The table below lists the surface energy and mean nearest-neighbour distance of 12 films that contain platinum, all calculated with PET-OMAD-S in UPET.

| crystal | crystal structure | film | surface energy (J/m²) | mean nearest-neighbour distance (Å) |
|---|---|---|---|---|
| PdPtAs4(001) | P2_1/c | 6.0 Å | 0.953 | 2.4123 |
| Al3Pt2(10-10) | P-3m1 | 7.3 Å | 2.041 | 2.4723 |
| Al3CuPt(11-20) | P3m1 | 6.4 Å | 1.308 | 2.4876 |
| ZrPtSi2(100) | Pmn2_1 | 4.1 Å | 1.444 | 2.4971 |
| HfPtGe2(100) | Pmn2_1 | 5.8 Å | 1.462 | 2.5917 |
| ZrPtGe2(100) | Pmn2_1 | 6.1 Å | 1.351 | 2.6107 |
| ZnPt(110) | P4/mmm | 6.1 Å | 1.705 | 2.6147 |
| AlPt3(101) | I4/mcm | 4.5 Å | 1.705 | 2.6457 |
| VPt2(001) | Immm | 4.2 Å | 2.518 | 2.6594 |
| AuPtSn2(11-20) | P-3m1 | 6.4 Å | 0.954 | 2.6859 |
| Zr2CuPt(110) | P4/mmm | 9.4 Å | 1.500 | 2.7156 |
| Cs2PtBr6(110) | Fm-3m | 7.8 Å | 0.085 | 2.7269 |

Knowing the surface energy of a crystal in this set says little about its mean nearest-neighbour distance. Among these crystals, VPt2(001) has the highest surface energy, at 2.518 J/m², while Cs2PtBr6(110) has the lowest, at 0.085 J/m².